Computed volume per atom, formation energy and maximum atomic spin moment of selected crystals of space group P6_3mc

The following table gives calculated volume per atom, formation energy and maximum atomic spin moment for 12 crystals of space group P6_3mc. The calculations used PBE and were carried out with VASP. The mean atomic mass is not a calculated result. It follows directly from the chemical formula.

```
crystal     mean atomic mass (u)  volume per atom (Å³)  formation energy (eV/atom)  max. spin moment of an atom (μB)
Sc4V3As3                      56                  18.5                       -0.49                              0.00
Lu8Ga3Co                     139                  23.4                       -0.43                              0.00
La4NiS6O                      69                  21.9                       -2.05                              1.22
Nb2VCo6Ni3                    64                  12.2                       -0.09                              1.49
Nb2VCo9                       64                  12.1                       -0.05                              1.51
Lu8MnZn3                     138                  23.6                       -0.14                              1.51
ScTaFe4                       75                  13.5                       -0.22                              1.75
VCo2Au                        91                  14.4                        0.34                              1.89
Na6MnAs4                      45                  24.9                       -0.34                              2.11
MnCr4In                       63                  13.4                        0.31                              2.51
Li2MnMo3O8                    35                  10.9                       -1.99                              4.35
GdCuSn                       113                  22.3                       -0.60                              6.80
```

The maximum atomic spin moment does not follow the mean atomic mass in any evident way within this set.

The data set includes crystals that exist only on paper. Whether each of them can be made is not something these calculations reveal.